This table gives calculated values of the work function, mean nearest-neighbour distance, band gap and surface energy for 9 films that contain magnesium, with every calculation done in Quantum ESPRESSO at the PBEsol level.

```json
[
  {"crystal": "MgCuP(100)", "crystal structure": "Pnma", "film": "9.7 Å", "work function (eV)": 2.8, "mean nearest-neighbour distance (Å)": 2.41, "band gap (eV)": 0.000, "surface energy (J/m²)": 1.0},
  {"crystal": "Mg2ZnCdO4(11-20)", "crystal structure": "R-3m", "film": "4.6 Å", "work function (eV)": 4.4, "mean nearest-neighbour distance (Å)": 2.07, "band gap (eV)": 0.000, "surface energy (J/m²)": 1.8},
  {"crystal": "MgReN2(11-20)", "crystal structure": "P6_3/mmc", "film": "7.2 Å", "work function (eV)": 4.2, "mean nearest-neighbour distance (Å)": 2.04, "band gap (eV)": 0.000, "surface energy (J/m²)": 1.3},
  {"crystal": "MgPb(100)", "crystal structure": "Pmma", "film": "8.0 Å", "work function (eV)": 3.8, "mean nearest-neighbour distance (Å)": 3.17, "band gap (eV)": 0.000, "surface energy (J/m²)": 0.5},
  {"crystal": "MgMnGe(100)", "crystal structure": "P4/nmm", "film": "3.8 Å", "work function (eV)": 4.1, "mean nearest-neighbour distance (Å)": 2.50, "band gap (eV)": 0.000, "surface energy (J/m²)": 1.4},
  {"crystal": "Mg2CdAu(110)", "crystal structure": "Heusler", "film": "7.1 Å", "work function (eV)": 4.1, "mean nearest-neighbour distance (Å)": 2.84, "band gap (eV)": 0.000, "surface energy (J/m²)": 0.8},
  {"crystal": "MgZn2CdO4(010)", "crystal structure": "Amm2", "film": "3.9 Å", "work function (eV)": 5.7, "mean nearest-neighbour distance (Å)": 1.94, "band gap (eV)": 0.000, "surface energy (J/m²)": 2.6},
  {"crystal": "MgPb2(11-20)", "crystal structure": "P-6m2", "film": "5.2 Å", "work function (eV)": 3.8, "mean nearest-neighbour distance (Å)": 3.11, "band gap (eV)": 0.000, "surface energy (J/m²)": 0.4},
  {"crystal": "MgSc2V2Cd(100)", "crystal structure": "Cmmm", "film": "3.8 Å", "work function (eV)": 3.2, "mean nearest-neighbour distance (Å)": 2.48, "band gap (eV)": 0.000, "surface energy (J/m²)": 1.3}
]
```

There is a tendency in the table for a larger mean nearest-neighbour distance to go together with a lower surface energy, even if not every crystal fits it. One exception can be seen when comparing MgMnGe(100) with MgCuP(100). Although MgMnGe(100) has the larger mean nearest-neighbour distance (2.50 Å against 2.41 Å), its surface energy of 1.4 J/m² is higher than that of MgCuP(100), which is 1.0 J/m². Of all the crystals in the table, MgPb(100) has the largest mean nearest-neighbour distance at 3.17 Å, while MgZn2CdO4(010) has the smallest mean nearest-neighbour distance at 1.94 Å.